The table below lists the density and degree of spin polarisation near the Fermi level of 9 crystals of space group R3, calculated with PBEsol in Quantum ESPRESSO 7.5.

```
crystal,density (g/cm³),degree of spin polarisation (%)
TiRu2BiO6,8.0,60.91
VIn3O6,6.8,96.05
ZnCuSn2O6,6.8,99.90
Cr2AlCuTe6,6.7,27.04
TiIn3O6,6.6,46.81
V2CdSnO6,5.9,99.58
Cr3FeSi4,5.8,8.35
Ti2AlGaO6,4.9,99.88
TiAl3O6,4.1,100.00
```

The highest density in the table is found for TiRu2BiO6 (8.0 g/cm³), and the lowest density for TiAl3O6 (4.1 g/cm³). No consistent tendency linking density to degree of spin polarisation near the Fermi level can be made out from these data. A pair with nearly identical density is ZnCuSn2O6 and Cr2AlCuTe6, at 6.8 g/cm³ and 6.7 g/cm³. Their values of degree of spin polarisation near the Fermi level, 99.90 % and 27.04 %, are quite different. The mean density is 5.2 g/cm³ for the 3 crystals that contain aluminium and 6.7 g/cm³ for all others in the table.